Calculated values of the effective electron mass and band gap are presented for 9 crystals that contain tin. The calculations were carried out with GPAW 26.7.0 at the r2SCAN level. The calculations employ structures relaxed in advance with PBE.

```json
[
  {"crystal": "SnSiO4", "structure": "C2", "electron mass (mₑ)": 0.631, "band gap (eV)": 3.1},
  {"crystal": "ZrSnPb2O6", "structure": "P4mm", "electron mass (mₑ)": 0.381, "band gap (eV)": 2.7},
  {"crystal": "Mg2GeSnO6", "structure": "R3", "electron mass (mₑ)": 0.324, "band gap (eV)": 3.6},
  {"crystal": "Si2Ge3SnN8", "structure": "Pm", "electron mass (mₑ)": 0.303, "band gap (eV)": 2.5},
  {"crystal": "CaSnF6", "structure": "R-3", "electron mass (mₑ)": 0.786, "band gap (eV)": 6.3},
  {"crystal": "CsRbSn2Br6", "structure": "P4/mmm", "electron mass (mₑ)": 0.143, "band gap (eV)": 0.8},
  {"crystal": "Sr2HfSnO6", "structure": "I4/m", "electron mass (mₑ)": 0.394, "band gap (eV)": 4.6},
  {"crystal": "SnCO4", "structure": "C2", "electron mass (mₑ)": 0.612, "band gap (eV)": 2.7},
  {"crystal": "Sr2TiSnO6", "structure": "I4/m", "electron mass (mₑ)": 0.621, "band gap (eV)": 3.3}
]
```

In broad terms, the effective electron mass tends to be larger where the band gap is larger. Comparing Mg2GeSnO6 with SnCO4 illustrates a departure from the trend. With a band gap of 3.6 eV against 2.7 eV, Mg2GeSnO6 might be expected to follow the pattern, yet its effective electron mass of 0.324 mₑ is smaller than the 0.612 mₑ found for SnCO4. A further exception is found for Sr2HfSnO6 and SnSiO4: Sr2HfSnO6 has the larger band gap of the two (4.6 eV against 3.1 eV), yet its effective electron mass (0.394 mₑ) is smaller than that of SnSiO4 (0.631 mₑ). Across the table, the effective electron mass spans from 0.143 mₑ in CsRbSn2Br6 up to 0.786 mₑ in CaSnF6.